Calculated mean nearest-neighbour distance and lattice parameter c of crystals of space group I2_12_12_1 that contain arsenic

The table lists the mean nearest-neighbour distance and lattice parameter c of 8 crystals of space group I2_12_12_1 that contain arsenic. We calculate all values with PET-OMAD-S in UPET.

| crystal | mean nearest-neighbour distance (Å) | c (Å) |
|---|---|---|
| CdSiAsP | 2.360 | 10.7295 |
| ZnSiAsP | 2.314 | 10.6938 |
| ZnSnAsP | 2.428 | 11.5372 |
| CdAsP | 2.418 | 8.1363 |
| ZnSiSbAs | 2.462 | 11.4549 |
| ZnGeAsP | 2.371 | 10.9613 |
| AlGaSbAs | 2.513 | 11.7545 |
| ZnPbAsP | 2.446 | 11.8355 |

A larger lattice parameter c mostly goes with a larger mean nearest-neighbour distance in this set. CdSiAsP and CdAsP illustrate a departure: the lattice parameter c is 10.7295 Å for CdSiAsP and 8.1363 Å for CdAsP, but the mean nearest-neighbour distance of CdSiAsP (2.360 Å) is smaller than that of CdAsP (2.418 Å). The series ZnSiAsP 2.314 Å, ZnGeAsP 2.371 Å, ZnSnAsP 2.428 Å, ZnPbAsP 2.446 Å differs in one element only, taken down a group, and shows a mean nearest-neighbour distance that rises throughout. AlGaSbAs has the largest mean nearest-neighbour distance in the table (2.513 Å), and ZnSiAsP has the smallest mean nearest-neighbour distance (2.314 Å).

Whether all of these crystals can be prepared remains open from such calculations, since some exist only on paper.